The following table gathers 11 crystals that contain hafnium, together with their formation energy, density and volume per atom as calculated at the PBEsol level in VASP.

| crystal | formation energy (eV/atom) | density (g/cm³) | volume per atom (Å³) |
|---|---|---|---|
| ZrHf3N4 (C2/c) | -1.98 | 12.386 | 11.44 |
| ZrHfN2 (P-3m1) | -1.98 | 10.685 | 11.57 |
| K4ZrHfF12 (C2) | -3.46 | 4.235 | 14.25 |
| ZrHf2CN2 (Pm) | -1.69 | 11.457 | 11.79 |
| HfCrC (Pnma) | -0.33 | 10.447 | 12.85 |
| HfRu2Pb3O9 (Cmmm) | -1.56 | 9.992 | 12.70 |
| HfMo2CN2 (I4/mmm) | -0.59 | 10.732 | 10.58 |
| Ba3Zr2HfO9 (Cmmm) | -3.43 | 6.956 | 14.59 |
| ZrHfPb2O6 (I4mm) | -2.61 | 9.114 | 14.21 |
| KLaHf2O6 (Pmm2) | -3.40 | 7.682 | 13.64 |
| ZrHfMo2N4 (Cm) | -1.24 | 10.141 | 10.60 |

As for the density, the two ends of the range are marked by ZrHf3N4 with 12.386 g/cm³ and by K4ZrHfF12 with 4.235 g/cm³. On the whole, the volume per atom falls as the density rises: where the density is higher, the volume per atom is usually smaller. Contrary to this tendency, ZrHf2CN2 has a higher density than ZrHfMo2N4 (11.457 g/cm³ against 10.141 g/cm³), while its volume per atom is larger (11.79 Å³ against 10.60 Å³). The mean atomic mass of ZrHf2CN2 is 81 u, compared with 65 u for ZrHfMo2N4. Because density is this mass divided by the volume per atom, the heavier atoms of ZrHf2CN2 make it the denser crystal even though its volume per atom is larger.